The numbers below are calculated, not measured. They give electron affinity and band gap for 7 films that contain boron, from PBE+D3(BJ) runs in CP2K 2026.2. All crystal structures come from an earlier relaxation with PBEsol.

| crystal | crystal structure | film | electron affinity (eV) | band gap (eV) |
|---|---|---|---|---|
| BAs(110) | zinc blende | 11.8 Å | 4.863 | 0.19 |
| AlInB2Sb4(010) | Cm | 8.1 Å | 4.271 | 0.38 |
| BP(110) | zinc blende | 9.6 Å | 5.101 | 0.54 |
| GaCu2BS4(100) | I-4 | 7.6 Å | 4.133 | 1.20 |
| AlBPN(010) | Cm | 6.1 Å | 3.693 | 1.26 |
| AlBN2(11-20) | P3m1 | 7.1 Å | 2.510 | 2.43 |
| AlGaB2N4(010) | Cm | 5.7 Å | 2.880 | 2.54 |

AlGaB2N4(010) has the largest band gap, at 2.54 eV. BAs(110) has the smallest, at 0.19 eV. If you sort by electron affinity, the band gap mostly drops as you go. A larger electron affinity tends to mean a smaller band gap. It doesn't hold for every pair. BP(110) has an electron affinity of 5.101 eV and BAs(110) one of 4.863 eV. Still, the band gap of BP(110) (0.54 eV) is larger than that of BAs(110) (0.19 eV). The mean band gap is 2.08 eV for the 3 crystals that contain nitrogen. For all others it is 0.58 eV.